Below are the substitution energy, density of states near the Fermi level and change in volume per atom for 16 antimony-doped crystals. All values are my own calculations, done with rVV10 in the unnamed code.

\begin{tabular}{lrrrrr}
\hline
crystal & crystal structure & defect & substitution energy (eV) & DOS within 0.4 eV of the Fermi level (states/eV per atom) & change in volume (\%) \\
\hline
NbWS4 & P-6m2 & Sb-doped, cell of 24 atoms & 4.690 & 0.24 & 3.107 \\
W2Mo2Te7Se & Pm & Sb-doped, cell of 24 atoms & 0.736 & 0.36 & -1.275 \\
HfPtTe2Se2 & P3m1 & Sb-doped, cell of 24 atoms & 0.280 & 0.33 & -0.966 \\
HfWTe2S2 & P3m1 & Sb-doped, cell of 24 atoms & 0.824 & 0.55 & 0.251 \\
TaSe2 & R3m & Sb-doped, cell of 24 atoms & 2.019 & 0.61 & 0.927 \\
SnPbTeSe2 & R3m & Sb-doped, cell of 35 atoms & 0.760 & 0.49 & -0.035 \\
Hf2Te3Se & P3m1 & Sb-doped, cell of 24 atoms & 1.327 & 0.41 & 1.258 \\
NbS2 & CdI2 type & Sb-doped, cell of 27 atoms & 2.761 & 0.49 & 2.871 \\
Hf2TiTaSe8 & C2/m & Sb-doped, cell of 36 atoms & 1.700 & 0.38 & 0.784 \\
HfTe2 & CdI2 type & Sb-doped, cell of 27 atoms & 1.218 & 0.28 & -0.783 \\
Zr2HfTe2Se2S2 & C2 & Sb-doped, cell of 27 atoms & 3.448 & 0.24 & 0.210 \\
TiTe2 & CdI2 type & Sb-doped, cell of 27 atoms & 2.336 & 0.55 & 3.343 \\
TaS2 & R-3m & Sb-doped, cell of 24 atoms & 3.283 & 0.44 & 4.054 \\
VSe2 & CdI2 type & Sb-doped, cell of 27 atoms & 1.148 & 0.69 & 0.466 \\
CuSnO2 & P4mm & Sb-doped, cell of 32 atoms & -1.958 & 0.25 & 2.380 \\
Hf2TaSnS8 & P3m1 & Sb-doped, cell of 48 atoms & 4.713 & 0.22 & 0.745 \\
\hline
\end{tabular}

I get the highest density of states near the Fermi level for Sb-doped VSe2, at 0.69 states/eV per atom, and the lowest density of states near the Fermi level for Sb-doped Hf2TaSnS8, at 0.22 states/eV per atom. There is no clear tendency linking substitution energy and density of states near the Fermi level among these entries.

I treat the defects as neutral and take the energies for exchange of atoms with the pure elements.